Listed below are the mean nearest-neighbour distance and density of states near the Fermi level of 9 crystals that contain carbon. All values were calculated with MS-PBEl in VASP 6.6.1.

```
crystal	structure	mean nearest-neighbour distance (Å)	DOS within 0.2 eV of the Fermi level (states/eV per atom)
TiMoCN	R3m	2.1240	0.37
TiMoSiC3	P3m1	1.9567	0.42
V6CN2	P-31m	1.9935	0.49
HfNb2MoC4	C2/m	2.2116	0.41
Ta2RuCN2	Pm	2.0301	0.48
Hf2GaC	R-3m	2.4239	0.26
Ti2AlC	P6_3/mmc	2.3076	0.34
Ti2GeC	P6_3/mmc	2.2788	0.39
Ni6Cu2C	Fm-3m	2.0087	0.99
```

Crystals with a larger mean nearest-neighbour distance tend to have a lower density of states near the Fermi level. One exception is Ni6Cu2C, whose mean nearest-neighbour distance (2.0087 Å) is larger than that of TiMoSiC3 (1.9567 Å) while its density of states near the Fermi level (0.99 states/eV per atom) is higher than that of TiMoSiC3 (0.42 states/eV per atom). The density of states near the Fermi level ranges from 0.26 states/eV per atom for Hf2GaC to 0.99 states/eV per atom for Ni6Cu2C. V6CN2 and Ni6Cu2C have nearly the same mean nearest-neighbour distance (1.9935 Å and 2.0087 Å) but clearly different values of density of states near the Fermi level (0.49 states/eV per atom and 0.99 states/eV per atom).